Minimum direct gaps computed for crystals that contain gallium

Table 1 gives calculated values of minimum direct gaps for 14 crystals that contain gallium. The calculations used revTPSS and were run in VASP 6.6.1. The crystal structures were relaxed beforehand with PBEsol. Unlike the other columns, the mean atomic mass comes from the formula alone.

| crystal | structure | mean atomic mass (u) | minimum direct gap (eV) |
|---|---|---|---|
| Sc2AlGaO6 | R3 | 28.26 | 4.904 |
| Lu2AlGaO6 | C2/m | 54.26 | 3.902 |
| Sc2GaInO6 | R3 | 37.04 | 3.502 |
| GaAlN2 | P3m1 | 31.18 | 2.639 |
| Ga2S3 | Cc | 47.13 | 2.110 |
| AlGaIn2O6 | Cm | 42.23 | 1.925 |
| GaN | wurtzite | 41.87 | 1.788 |
| GaIn2B3N6 | Cm | 34.65 | 1.410 |
| Ga2InP3 | Cmc2_1 | 57.86 | 1.379 |
| Ga2AsP | P-4m2 | 61.34 | 1.290 |
| Ga5As2P3 | R3m | 59.14 | 1.204 |
| Zn4Ga2O7 | P6_3/mmc | 39.46 | 0.949 |
| GaAgSe2 | I-42d | 83.88 | 0.439 |
| AlGaIn2Sb4 | Pmm2 | 101.67 | 0.295 |

Crystals with a larger minimum direct gap tend to have a lower mean atomic mass. A counterexample is found in Lu2AlGaO6 and GaIn2B3N6. With 3.902 eV against 1.410 eV, Lu2AlGaO6 has the larger minimum direct gap. With 54.26 u against 34.65 u, its mean atomic mass is still higher than that of GaIn2B3N6.

A mean minimum direct gap of 3.036 eV is found for the 5 crystals that contain oxygen. The other crystals give a mean of 1.395 eV. Of the crystals listed, Sc2AlGaO6 has the largest minimum direct gap, at 4.904 eV. The smallest minimum direct gap belongs to AlGaIn2Sb4, at 0.295 eV.